8 crystals of space group Pmm2 with their band gaps, calculated with HSE06 in VASP. Structures were relaxed beforehand with PBE. Mean atomic mass comes from the formula alone.

<table>
<tr><th>crystal</th><th>mean atomic mass (u)</th><th>band gap (eV)</th></tr>
<tr><td>SrZr2PbO6</td><td>57.3</td><td>4.693</td></tr>
<tr><td>CaMgAsBr</td><td>54.8</td><td>1.723</td></tr>
<tr><td>BaTi2PbO6</td><td>53.6</td><td>3.550</td></tr>
<tr><td>SrTi2PbO6</td><td>48.7</td><td>3.845</td></tr>
<tr><td>HfTiGe2O6</td><td>46.8</td><td>2.612</td></tr>
<tr><td>Al3GaAsP3</td><td>39.8</td><td>2.139</td></tr>
<tr><td>ZrHfTiSiO8</td><td>39.5</td><td>4.530</td></tr>
<tr><td>ZrTiGe2O6</td><td>38.0</td><td>3.319</td></tr>
</table>

Band gap and mean atomic mass show no clear relation in this table. Crystals that contain zirconium (3 of them) average 4.181 eV in band gap, against 2.774 eV for the others. The calculations leave open whether every crystal here can be made. Some are known only on paper.